# Table of electron affinity and ionisation energy for films with (010) faces

Using GPAW 26.7.0, the electron affinity and ionisation energy of 13 films with (010) faces were calculated with PBEsol. The results are tabulated below. Before these calculations, the structures were relaxed with LDA.

| crystal | crystal structure | film | electron affinity (eV) | ionisation energy (eV) |
|---|---|---|---|---|
| SrLiSb(010) | Pnma | 7.1 Å | 2.1 | 3.3 |
| Si2N2O(010) | Cmc2_1 | 5.5 Å | 3.2 | 6.1 |
| ZnCd2Te2Se(010) | Imm2 | 10.9 Å | 4.0 | 5.1 |
| ZrPbS3(010) | Pnma | 5.6 Å | 3.9 | 5.4 |
| Ga3AlAs4(010) | Cm | 9.9 Å | 3.8 | 5.2 |
| HfSnS3(010) | Pnma | 3.7 Å | 4.2 | 6.1 |
| ZnHg2Te2S(010) | – | 13 Å, S at the surface | 4.8 | 5.1 |
| ZnHg2Te3(010) | – | 13 Å, Te at the surface | 4.1 | 4.8 |
| Si2GeN4(010) | P2_1/m | 4.4 Å | 5.1 | 5.8 |
| Ge2Sb2Se5(010) | Cm | 11.2 Å | 4.0 | 4.5 |
| Ta2O5(010) | Cmmm | 12.9 Å | 4.9 | 5.6 |
| Sb4Te3S3(010) | C2/m | 6.1 Å | 4.5 | 4.5 |
| Li3Zn2SbO6(010) | C2/m | 13.4 Å | 3.1 | 5.6 |

In these data, the ionisation energy gives no clear indication of the electron affinity. A mean ionisation energy of 4.5 eV is found for the 4 crystals that contain antimony. For the others, the mean is 5.5 eV.